Listed below are 8 crystals that contain lanthanum with their density of states near the Fermi level, mean nearest-neighbour distance and density, all calculated with AM05 in Quantum ESPRESSO 7.5.

```
crystal	DOS within 0.2 eV of the Fermi level (states/eV per atom)	mean nearest-neighbour distance (Å)	density (g/cm³)
LaMg (CsCl type)	1.0	3.397	4.490
LaSc2 (cubic Laves)	3.5	3.326	4.318
LaMg2 (cubic Laves)	0.9	3.256	3.771
LaTe (rock salt)	0.7	3.199	6.758
La3InC (Pm-3m)	0.8	2.804	6.499
LaZn5 (P6/mmm)	0.4	2.678	7.494
LaAl2Ge2 (P-3m1)	0.4	2.660	5.110
LaH2 (fluorite)	0.3	2.429	5.301
```

LaSc2 has the highest density of states near the Fermi level in the table, at 3.5 states/eV per atom, and LaH2 the lowest, at 0.3 states/eV per atom. As a rule, though not always, the entries with a higher density of states near the Fermi level also show a larger mean nearest-neighbour distance. Consider LaSc2 and LaMg. Although the density of states near the Fermi level of LaSc2 is higher (3.5 states/eV per atom against 1.0 states/eV per atom), its mean nearest-neighbour distance is smaller: 3.326 Å against 3.397 Å.